## Gap between filled and empty levels and change in volume per atom: calculated values for point defects in crystals that contain calcium

The table lists the gap between filled and empty levels and change in volume per atom of 8 point defects in crystals that contain calcium, calculated with r2SCAN+D4 in the unnamed code.

```json
[
  {"crystal": "Ca2SiO4", "crystal structure": "I4/mmm", "defect": "5% Se", "gap between filled and empty levels (eV)": 4.6, "change in volume (%)": 8.5},
  {"crystal": "Ca2Ga2O5", "crystal structure": "Ima2", "defect": "S-doped, cell of 36 atoms", "gap between filled and empty levels (eV)": 2.5, "change in volume (%)": 4.4},
  {"crystal": "CaCu2S2", "crystal structure": "P-3m1", "defect": "Se-doped, cell of 45 atoms", "gap between filled and empty levels (eV)": 1.6, "change in volume (%)": 0.8},
  {"crystal": "Sr2Ca2BiSbO", "crystal structure": "I4mm", "defect": "P-doped, cell of 35 atoms", "gap between filled and empty levels (eV)": 1.2, "change in volume (%)": -1.9},
  {"crystal": "CaC2", "crystal structure": "C2/m", "defect": "B-doped, cell of 24 atoms", "gap between filled and empty levels (eV)": 1.1, "change in volume (%)": 1.1},
  {"crystal": "SrCa2F6", "crystal structure": "I4/mmm", "defect": "10% In", "gap between filled and empty levels (eV)": 0.7, "change in volume (%)": 0.7},
  {"crystal": "CaZn3O4", "crystal structure": "R3m", "defect": "6.25% F", "gap between filled and empty levels (eV)": 0.0, "change in volume (%)": 1.9},
  {"crystal": "Ca3SiO", "crystal structure": "Imma", "defect": "P-doped, cell of 30 atoms", "gap between filled and empty levels (eV)": 0.0, "change in volume (%)": 7.1}
]
```

Sorted by gap between filled and empty levels, the crystals show no systematic order in change in volume per atom. The mean change in volume per atom is 4.0 % for the 5 crystals that contain oxygen and 0.9 % for all others.